Crystals of space group I4/mcm compared by minimum optical phonon frequency and maximum zone-centre phonon frequency without LO shift

Calculations with PET-MAD-S 1.6, run in UPET 0.3.1, supplied the minimum optical phonon frequency and maximum zone-centre phonon frequency without LO shift of the 11 crystals of space group I4/mcm collected in the table below. The mean atomic mass does not come from the calculations at all but simply from the composition in the formula.

| crystal | mean atomic mass (u) | min. optical phonon at Γ (cm⁻¹) | max. phonon at Γ, no LO shift (cm⁻¹) |
|---|---|---|---|
| Al5Cu | 33.08 | 117.45 | 382.97 |
| Li2Au | 70.28 | 62.59 | 358.40 |
| Cd2Au | 140.60 | 48.75 | 193.79 |
| NaInTe2 | 98.25 | 48.14 | 188.58 |
| RbInTe2 | 113.87 | 45.98 | 185.04 |
| AlGaSe2 | 63.66 | -48.78 | 420.45 |
| ZnPbSe2 | 107.63 | -50.18 | 224.84 |
| LiGaTe2 | 82.97 | -93.37 | 234.91 |
| NaN3 | 16.25 | -176.70 | 2364.90 |
| RbN3 | 31.87 | -177.19 | 2452.71 |
| CsN3 | 43.73 | -391.41 | 2449.86 |

The maximum zone-centre phonon frequency without LO shift spans a range from 185.04 cm⁻¹ for RbInTe2 up to 2452.71 cm⁻¹ for RbN3. In most cases, the crystals with the higher mean atomic mass turn out to be the ones with the lower maximum zone-centre phonon frequency without LO shift. Cd2Au and NaInTe2 go against the tendency: Cd2Au has the higher mean atomic mass of the two (140.60 u against 98.25 u), while its maximum zone-centre phonon frequency without LO shift is higher (193.79 cm⁻¹ against 188.58 cm⁻¹).

In the table of phonon frequencies, a negative entry is the usual way of writing an imaginary frequency, and its presence tells us that the structure is not stable in this form.